Here we compare 9 films that contain tungsten by their mean nearest-neighbour distance and density of states near the Fermi level. Every value comes from a PBE calculation in Quantum ESPRESSO.

| crystal | crystal structure | film | mean nearest-neighbour distance (Å) | DOS within 0.2 eV of the Fermi level (states/eV per atom) |
|---|---|---|---|---|
| WPb2(0001) | P6_222 | 10.1 Å | 2.8922 | 0.926 |
| W3Mo2(100) | – | 13 Å, W at the surface | 2.6466 | 0.764 |
| WMoSi2GeSn(100) | – | 8 Å, Sn at the surface | 2.6324 | 0.590 |
| WSiGe(001) | Cmcm | 11.6 Å | 2.5715 | 0.625 |
| WMoSi4(010) | Pmmn | 7.9 Å | 2.5456 | 0.535 |
| WMo6(110) | C2/m | 4.3 Å | 2.4727 | 1.173 |
| ReWB(110) | Fmmm | 4.0 Å | 2.2677 | 0.562 |
| VWN2(100) | Imm2 | 8.5 Å | 2.0594 | 0.443 |
| TaWN2(11-20) | P3m1 | 6.1 Å | 1.9775 | 0.379 |

WMo6(110) has the highest density of states near the Fermi level in the table, 1.173 states/eV per atom, while TaWN2(11-20) has the lowest, 0.379 states/eV per atom. Crystals with a higher density of states near the Fermi level mostly have a larger mean nearest-neighbour distance as well. With a density of states near the Fermi level of 1.173 states/eV per atom, WMo6(110) outranks WMoSi2GeSn(100) at 0.590 states/eV per atom. Its mean nearest-neighbour distance, however, comes out smaller: 2.4727 Å for WMo6(110) against 2.6324 Å for WMoSi2GeSn(100).